## Computed values of maximum zone-centre phonon frequency without LO shift and shear modulus, crystals of space group C2/m

For 11 crystals of space group C2/m, we calculated the maximum zone-centre phonon frequency without LO shift and shear modulus with MACE-MPA-0, using MACE 0.3.16. The results are collected in the following table. These calculations say nothing about whether every crystal here can be made, and some are known only on paper.

| crystal | max. phonon at Γ, no LO shift (cm⁻¹) | shear modulus (GPa) |
|---|---|---|
| Zr7C3N4 | 569.9 | 175 |
| CoNi2B3 | 725.6 | 112 |
| Hf5InN6 | 403.6 | 98 |
| Al6Co5Pd | 367.2 | 95 |
| V3Ni8Mo | 238.1 | 92 |
| MgHf4Al6Au | 440.6 | 82 |
| Mg3CdO4 | 528.2 | 80 |
| LaNbSn2O6 | 716.5 | 38 |
| LaTaGe2O6 | 756.4 | 37 |
| GaBiO3 | 618.5 | 31 |
| Sn4Te2SeS | 143.3 | 20 |

Knowing the shear modulus of a crystal here does not tell you much about its maximum zone-centre phonon frequency without LO shift. The 4 crystals that contain oxygen have a mean maximum zone-centre phonon frequency without LO shift of 654.9 cm⁻¹, while the others average 412.6 cm⁻¹. Looking at the maximum zone-centre phonon frequency without LO shift column, the values range from 143.3 cm⁻¹ for Sn4Te2SeS up to 756.4 cm⁻¹ for LaTaGe2O6.